# Net spin moments per atom of crystals that contain platinum, a worked exercise

The net spin moments per atom of 16 crystals that contain platinum appear in the table that follows. They come from calculations with RPBE, carried out in VASP. All geometries were taken from earlier relaxations with PBE. The mean atomic mass is not a result of the calculations. It follows directly from the chemical formula.

\begin{tabular}{lrrr}
\hline
crystal & structure & mean atomic mass (u) & net moment per atom (μB) \\
\hline
Mn2Fe2Ni5Pt & P4mm & 71 & 1.612 \\
Fe7Co4Pt3 & P4/mmm & 87 & 2.021 \\
Mn4PdPt & R-3m & 87 & 2.855 \\
Ni4PdPt & R-3m & 89 & 0.360 \\
Co4PdPt & R-3m & 90 & 1.366 \\
Mn3Fe2CoPt2 & C2/m & 91 & 2.269 \\
Mn2Fe2CoNiPt2 & C2/m & 91 & 1.954 \\
MnFeNi4Pt2 & C2/m & 92 & 1.224 \\
Fe2CoNi3Pt2 & C2/m & 92 & 1.267 \\
Ni3Pt & C2/c & 93 & 0.593 \\
FeNi4Pt2 & R-3m & 97 & 0.860 \\
Co2PdPt & Pmmm & 105 & 1.139 \\
CrCd2FePt2 & R3m & 120 & 1.246 \\
MnPt & P4/mmm & 125 & 0.000 \\
Ag2Pt3Ru5 & Cmmm & 131 & 0.142 \\
MnPt3 & Cu3Au type & 160 & 1.085 \\
\hline
\end{tabular}

At one end of the range of net spin moments per atom stands Mn4PdPt, with 2.855 μB. At the other end is MnPt, with 0.000 μB. The net spin moment per atom and the mean atomic mass broadly move in opposite directions: the crystals with a larger net spin moment per atom are, for the most part, those with a lower mean atomic mass. Compare CrCd2FePt2 with Ni4PdPt: CrCd2FePt2 has the larger net spin moment per atom, 1.246 μB as against 0.360 μB, and yet its mean atomic mass (120 u) is higher than that of Ni4PdPt (89 u).